# Crystals of four elements: densities of states near the Fermi level

We use ABINIT with PBE to calculate the densities of states near the Fermi level of 10 crystals of four elements. The table shows the results. For the geometry, we rely on a prior relaxation with LDA. The formula of each crystal fixes its mean atomic mass, so this column is not a result of the calculations.

\begin{tabular}{lrr}
\hline
crystal & DOS within 0.2 eV of the Fermi level (states/eV per atom) & mean atomic mass (u) \\
\hline
RbGaCuN2 (P-4m2) & 0.786 & 49.35 \\
ZrWSiN (R3m) & 0.611 & 79.29 \\
ZrTiTa2Si4 (Pmm2) & 0.483 & 76.67 \\
HfTiWN3 (P3m1) & 0.435 & 75.37 \\
ZrTiW2Si4 (Pmm2) & 0.411 & 77.39 \\
HfTiNbN3 (P3m1) & 0.375 & 60.21 \\
TaWCN (R3m) & 0.320 & 97.70 \\
TaNbCN (R3m) & 0.299 & 74.97 \\
In3AsPN (P3m1) & 0.111 & 77.39 \\
Ga3AsPN (P3m1) & 0.081 & 54.85 \\
\hline
\end{tabular}

The density of states near the Fermi level does not follow the mean atomic mass in any clear way here. ZrTiTa2Si4 and In3AsPN have nearly the same mean atomic mass (76.67 u and 77.39 u), but their densities of states near the Fermi level differ clearly (0.483 states/eV per atom and 0.111 states/eV per atom).